Calculated values of net spin moment per atom and ionisation energy for 8 films that contain fluorine follow. Method: r2SCAN. Program: the unnamed code. The crystal structures were relaxed beforehand with PBEsol.

```
crystal            crystal structure                     film  net moment per atom (μB)  ionisation energy (eV)
RbKRhF6(10-10)                     –  10 Å, Rb at the surface                     0.111                   5.298
CsKRhF6(10-10)                     –  10 Å, Cs at the surface                     0.111                   4.848
K2RhF6(10-10)                      –   10 Å, K at the surface                     0.111                   5.737
Mg3Fe3H2F10(100)                   –   10 Å, H at the surface                     0.667                   4.674
MgFeF4(100)                        –   10 Å, F at the surface                     0.667                   5.027
CrF3(10-10)                     R-3c                    7.1 Å                     0.750                   6.912
Mn3Co3Cl2F10(100)                  –  10 Å, Cl at the surface                     1.326                   5.720
MnCoF4(100)                     Cmmm                    6.7 Å                     1.333                   5.137
```

No clear relation between the ionisation energy and the net spin moment per atom is seen in this table.